The table collects the calculated minimum direct gaps of 7 crystals of space group Pm, obtained with G0W0@PBEsol as implemented in VASP 6.6.1. Prior to these calculations, the structures were relaxed with r2SCAN. The mean atomic mass is not a result of the calculations but follows directly from the chemical formula.

| crystal | mean atomic mass (u) | minimum direct gap (eV) |
|---|---|---|
| Sc3InO6 | 34.57 | 4.2 |
| Al3InO6 | 29.18 | 4.0 |
| NaAgH2S2 | 32.83 | 2.9 |
| Y3AlN4 | 43.72 | 2.5 |
| AlGa2As2P | 57.87 | 1.8 |
| MgZn2CdO4 | 41.43 | 1.7 |
| AlIn3N4 | 53.43 | 0.9 |

Values of the minimum direct gap range from 0.9 eV for AlIn3N4 to 4.2 eV for Sc3InO6. In most cases, the minimum direct gap is smaller where the mean atomic mass is higher. An exception to this tendency is provided by Sc3InO6 and Al3InO6: Sc3InO6 has the higher mean atomic mass of the two (34.57 u against 29.18 u), yet its minimum direct gap (4.2 eV) is larger than that of Al3InO6 (4.0 eV). The 3 crystals that contain oxygen have a mean minimum direct gap of 3.3 eV, compared with 2.0 eV for the remaining crystals. The synthesizability of these crystals is not addressed by calculations of this kind, and some are known only on paper.